Here we look at 14 crystals of space group Cm that contain chlorine. Their density and volume per atom were calculated in UPET with PET-MAD-S 1.6+D3(BJ), and the table below shows the results. Only the mean atomic mass stands apart here, as it is obtained from the formula and not from the calculations.

```
crystal        density (g/cm³)  volume per atom (Å³)  mean atomic mass (u)
CsGeBr2Cl                 3.93                33.855                    80
Nb2Br7Cl                  4.55                28.512                    78
Cd3Br5Cl                  5.06                28.155                    86
Nb2Br5Cl3                 4.18                27.459                    69
ZnCdBr2Cl2                4.53                24.957                    68
ScCuBr2Cl2                3.89                24.132                    57
AlCuBr2Cl2                3.89                22.883                    54
GaCuBr2Cl2                4.46                22.564                    61
In4N3Cl3                  4.94                20.420                    61
VInN2Cl2                  3.87                18.951                    44
I3ClF12                   4.11                16.250                    40
IClF6                     3.68                15.579                    35
ICl3F12                   3.16                15.162                    29
NaLi2Sc3N3Cl3             3.06                14.458                    27
```

There is a general tendency in the table for the volume per atom to increase as the mean atomic mass increases. You can see an exception in In4N3Cl3 and AlCuBr2Cl2: In4N3Cl3 has the higher mean atomic mass of the two, 61 u compared with 54 u, and still its volume per atom (20.420 Å³) is smaller than that of AlCuBr2Cl2 (22.883 Å³). Of all the crystals here, CsGeBr2Cl has the largest volume per atom (33.855 Å³), while NaLi2Sc3N3Cl3 has the smallest (14.458 Å³).